# Change in volume per atom, distance to the site's neighbours, substitution energy and density of states near the Fermi level in a set of platinum-doped crystals that contain iridium

We list 8 platinum-doped crystals that contain iridium in the table below. Each row shows the change in volume per atom, distance to the site's neighbours, substitution energy and density of states near the Fermi level of one crystal. These values were computed with PBEsol in VASP 6.6.1.

| crystal | crystal structure | defect | change in volume (%) | mean distance to neighbours (Å) | substitution energy (eV) | DOS within 0.4 eV of the Fermi level (states/eV per atom) |
|---|---|---|---|---|---|---|
| CoIrSi4 | P4/mmm | Pt-doped, cell of 24 atoms | 0.6 | 2.4873 | -0.1 | 0.3 |
| AlIr | CsCl type | Pt-doped, cell of 32 atoms | 0.5 | 2.6073 | 0.4 | 0.4 |
| LiIr | WC type | Pt-doped, cell of 36 atoms | 0.1 | 2.6568 | -0.7 | 0.6 |
| IrRu5 | R32 | Pt-doped, cell of 24 atoms | 0.3 | 2.6838 | 0.3 | 0.8 |
| IrRu | R-3m | Pt-doped, cell of 32 atoms | 0.3 | 2.7109 | 0.0 | 0.9 |
| Ir | hcp | Pt-doped, cell of 36 atoms | 0.2 | 2.7352 | 0.3 | 1.2 |
| Ti3Ir | Pm-3n | Pt-doped, cell of 32 atoms | 0.2 | 2.7837 | -0.4 | 1.3 |
| LaIn5Ir | P4/mmm | Pt-doped, cell of 28 atoms | 0.4 | 2.7903 | -0.6 | 0.4 |

The table shows a tendency. The change in volume per atom mostly falls as the density of states near the Fermi level grows. Compare Pt-doped IrRu with Pt-doped LiIr. The density of states near the Fermi level is higher for Pt-doped IrRu (0.9 states/eV per atom against 0.6 states/eV per atom). The change in volume per atom is larger for Pt-doped IrRu (0.3 % against 0.1 %). This runs against the tendency. The density of states near the Fermi level ranges from 0.3 states/eV per atom for Pt-doped CoIrSi4 to 1.3 states/eV per atom for Pt-doped Ti3Ir. The defects are neutral. Their energies are for atoms exchanged with the pure elements.